Listed below are 10 germanium vacancies with their defect formation energy, outward shift of the neighbours and maximum shift of a host atom. All values were calculated with PBE in GPAW.

```
crystal   crystal structure                                                                                       defect  defect formation energy (eV)  mean outward shift of neighbours (Å)  max. shift of a host atom (Å)
Si3Ge2Sn               Imm2                                         Ge vacancy (next to 2 Ge and 2 Si), cell of 29 atoms                         1.471                                  −0.6                           2.13
Si3Ge5                P-42m  Ge vacancy (next to 1 Ge and 3 Si), −1% biaxial strain in the (001) plane, cell of 31 atoms                         3.098                                  −0.4                           0.54
SiGe4                  C2/m                                                   Ge vacancy (site 1 of 4), cell of 29 atoms                         2.599                                  −0.3                           0.37
SiGe15                   Pm                                                  Ge vacancy (site 2 of 15), cell of 31 atoms                         2.139                                  −0.3                           0.29
SiGe5N8                 I-4                                                   Ge vacancy (site 1 of 2), cell of 27 atoms                         7.610                                   0.0                           0.08
SrCaGe                 Pnma                                                                 Ge vacancy, cell of 23 atoms                         2.957                                   0.0                           0.15
Ge2TeS                   Cm                                                   Ge vacancy (6-fold site), cell of 35 atoms                         0.693                                   0.1                           0.41
GeS                       –                                                          Ge vacancy, sheet, cell of 31 atoms                         1.663                                   0.1                           0.40
Ge5SnN8               F-43m                                                   Ge vacancy (6-fold site), cell of 27 atoms                         7.397                                   0.2                           0.18
GeSiC2                  R3m                                                                 Ge vacancy, cell of 27 atoms                         4.034                                   0.2                           0.19
```

The largest maximum shift of a host atom in the table is found for the Ge vacancy in Si3Ge2Sn (2.13 Å), and the smallest for the Ge vacancy in SiGe5N8 (0.08 Å). A tendency can be seen for the maximum shift of a host atom to be smaller where the defect formation energy is higher. This does not hold for the Ge vacancy in Si3Ge5 and the Ge vacancy in SiGe15. The defect formation energy of the Ge vacancy in Si3Ge5 is higher (3.098 eV against 2.139 eV), but its maximum shift of a host atom is larger, at 0.54 Å against 0.29 Å.